## Table of Young's modulus, formation energy, bulk modulus and mean nearest-neighbour distance for crystals that contain carbon

The Young's modulus, formation energy, bulk modulus and mean nearest-neighbour distance of 8 crystals that contain carbon were calculated with PET-MAD-S 1.6, using UPET, and are collected in the table.

```
crystal    structure  Young's modulus (GPa)  formation energy (eV/atom)  bulk modulus (GPa)  mean nearest-neighbour distance (Å)
TiTa2NbC4       P2/m                  401.9                      -0.834              244.58                                 2.21
HfTiCN            Cm                  405.7                      -1.556              229.12                                 2.18
Ti2NbMoC4       P2/m                  384.1                      -0.719              250.08                                 2.17
Ge3C           P-4m2                  153.0                       0.517              103.28                                 2.16
Al5AsC3       P6_3mc                  160.9                      -0.177              124.13                                 2.05
Ge2SnC3           Cm                  295.2                       0.529              162.54                                 2.01
ZrSi2C3         P3m1                  170.4                      -0.114              174.29                                 1.93
Si5C7             P1                  356.4                       0.804              200.27                                 1.72
```

At 2.21 Å, the mean nearest-neighbour distance of TiTa2NbC4 is the largest in the table. That of Si5C7, 1.72 Å, is the smallest. On the whole, the mean nearest-neighbour distance is smaller where the formation energy is higher. The tendency does not hold for TiTa2NbC4 and HfTiCN. Although TiTa2NbC4 has the higher formation energy of the two (-0.834 eV/atom, -1.556 eV/atom), its mean nearest-neighbour distance of 2.21 Å is larger than the 2.18 Å of HfTiCN.